Let us work through a set of 8 crystals that contain sulfur. Their elastic constant C33 and volume per atom were calculated with SIESTA 5.4.2 at the optB88-vdW level and are listed below. The mean atomic mass listed here follows from the formula and does not depend on the calculations.

```
crystal     structure  mean atomic mass (u)  C33 (GPa)  volume per atom (Å³)
Al2SeS            R3m                 41.25         34                  24.1
HfSeS           P-3m1                 96.51         39                  24.2
SnS2        CdI2 type                 60.94         33                  23.4
SnS2           P6_3mc                 60.94         36                  23.5
PdPtS2            R3m                 91.41         72                  18.1
Ga3InSe2S2       P3m1                 68.26         41                  25.5
PtS2        CdI2 type                 86.40         27                  19.1
ZnBeS2           P3m1                 34.63        181                  17.4
```

In this set of crystals, knowing the elastic constant C33 tells us little about the volume per atom. The elastic constant C33 ranges from 27 GPa for PtS2 up to 181 GPa for ZnBeS2.